Calculated electron affinity, minimum direct gap and ionisation energy of films that contain antimony

Each of the 11 films that contain antimony in the table was calculated with LDA using SIESTA 5.4.2, and the columns give their electron affinity, minimum direct gap and ionisation energy. The atomic positions and cell shapes had already been relaxed with PBEsol before the present calculations.

| crystal | crystal structure | film | electron affinity (eV) | minimum direct gap (eV) | ionisation energy (eV) |
|---|---|---|---|---|---|
| GaSb(110) | zinc blende | 17.3 Å | 4.1 | 0.52 | 4.5 |
| InSb(110) | zinc blende | 11.5 Å | 4.0 | 0.61 | 4.6 |
| AlIn2Sb3(11-20) | P3m1 | 9.1 Å | 4.0 | 1.07 | 4.8 |
| Ga3In2Sb5(11-20) | R3m | 4.4 Å | 3.9 | 1.36 | 4.9 |
| In5SbAs4(100) | I-4m2 | 4.4 Å | 3.8 | 1.16 | 5.0 |
| AlGaInSb3(11-20) | P3m1 | 4.4 Å | 3.8 | 1.32 | 5.0 |
| AlGaIn2Sb4(11-20) | P3m1 | 6.7 Å | 4.5 | 0.57 | 5.0 |
| In3Sb2As(11-20) | P3m1 | 4.5 Å | 3.8 | 1.52 | 5.0 |
| Al2SbAs(11-20) | R3m | 10.5 Å | 4.6 | 0.93 | 5.0 |
| In3SbAs2(11-20) | P3m1 | 4.4 Å | 3.7 | 1.66 | 5.1 |
| Al2InSbAs2(100) | Imm2 | 4.2 Å | 3.9 | 1.47 | 5.3 |

The electron affinity ranges from 3.7 eV for In3SbAs2(11-20) to 4.6 eV for Al2SbAs(11-20). There is a general tendency in the table for the minimum direct gap to be smaller when the electron affinity is larger.

The trend does not hold for Al2InSbAs2(100) and In5SbAs4(100). With 3.9 eV, Al2InSbAs2(100) has the larger electron affinity (against 3.8 eV for In5SbAs4(100)), but its minimum direct gap is larger: 1.47 eV against 1.16 eV. Taking the 5 crystals that contain aluminium as one group and the rest as another, the mean electron affinity comes to 4.2 eV and 3.9 eV.